# Results for crystals of the NiAs type: calculated Fermi velocity and density of states near the Fermi level

Listed below are the Fermi velocity and density of states near the Fermi level of 9 crystals of the NiAs type, as obtained from calculations at the AM05 level with Quantum ESPRESSO 7.5. All structures were first relaxed using PBE, and the present calculations were performed on these relaxed structures. It should be added that the mean atomic mass follows from the formula alone and is not an outcome of the calculations.

| crystal | mean Fermi velocity (×10⁵ m/s) | mean atomic mass (u) | DOS within 0.2 eV of the Fermi level (states/eV per atom) |
|---|---|---|---|
| NbN | 4.5 | 53.46 | 0.21 |
| ZnTe | 5.1 | 96.49 | 0.30 |
| WN | 7.9 | 98.92 | 0.41 |
| MoN | 6.9 | 54.98 | 0.47 |
| PtSb | 7.5 | 158.42 | 0.48 |
| PdSb | 7.5 | 114.09 | 0.48 |
| NiSb | 5.9 | 90.23 | 0.55 |
| FeSb | 2.9 | 88.80 | 1.01 |
| CrTe | 3.0 | 89.80 | 1.22 |

WN shows the highest Fermi velocity in the set, 7.9 ×10⁵ m/s, while the lowest Fermi velocity, 2.9 ×10⁵ m/s, is found for FeSb. For most pairs of crystals in the table, the one with the higher Fermi velocity also has the higher mean atomic mass. An exception is NbN. Its Fermi velocity (4.5 ×10⁵ m/s) is higher than that of FeSb (2.9 ×10⁵ m/s), yet its mean atomic mass, 53.46 u, is lower than the 88.80 u of FeSb.